Films that contain oxygen with their calculated band gap and electron affinity

This table gives calculated band gap and electron affinity for 6 films that contain oxygen. The method is r2SCAN, and the calculations were done in the unnamed plane-wave code.

```
crystal       crystal structure                     film  band gap (eV)  electron affinity (eV)
ScTaO4(100)                Cmmm                    6.7 Å           1.79                    5.48
MgZn3O4(100)                  –  11 Å, Mg at the surface           1.81                    3.45
GeO2(100)                rutile                   13.3 Å           2.83                    5.92
YTaO4(100)                 P2_1                    5.1 Å           3.49                    3.49
Li2HIO(001)                Pnma                    6.5 Å           4.52                    1.68
ThSiO4(110)            I4_1/amd                    7.6 Å           4.62                    2.62
```

There is a broad trend in the table. A larger band gap tends to go with a smaller electron affinity, though not in every case. Compare GeO2(100) with ScTaO4(100). With 2.83 eV against 1.79 eV, GeO2(100) has the larger band gap. Its electron affinity, however, is larger, at 5.92 eV against 5.48 eV. With 1.79 eV and 1.81 eV, ScTaO4(100) and MgZn3O4(100) have almost equal band gaps. Their electron affinities, 5.48 eV and 3.45 eV, are clearly apart. The band gap ranges from 1.79 eV for ScTaO4(100) to 4.62 eV for ThSiO4(110).